For 6 crystals that contain yttrium, the density, elastic constant C11 and minimum direct gap were computed with PBE+D3(BJ) using VASP, and the results are given in the table. As a quantity determined by the formula, the mean atomic mass is not among the calculated results.

```
crystal  structure  mean atomic mass (u)  density (g/cm³)  C11 (GPa)  minimum direct gap (eV)
YTeCl       P6_3mc                    84              4.6       63.7                    2.019
LaYGeI2        R3m                   111              5.4       64.6                    0.409
Y2Te2S        R-3m                    93              5.4       75.5                    0.752
Y2Se3         R-3m                    83              5.0       84.7                    2.136
YIO         P4/nmm                    77              5.5      131.8                    3.637
YAlO3         P3m1                    33              4.5      262.5                    3.054
```

The highest elastic constant C11 belongs to YAlO3 (262.5 GPa), the lowest to YTeCl (63.7 GPa). As a rule, though with some exceptions, the mean atomic mass is lower for crystals whose elastic constant C11 is higher. The tendency does not hold for LaYGeI2 and YTeCl: LaYGeI2 has the higher elastic constant C11 of the two, 64.6 GPa against 63.7 GPa, but its mean atomic mass, 111 u, is higher than that of YTeCl, 84 u.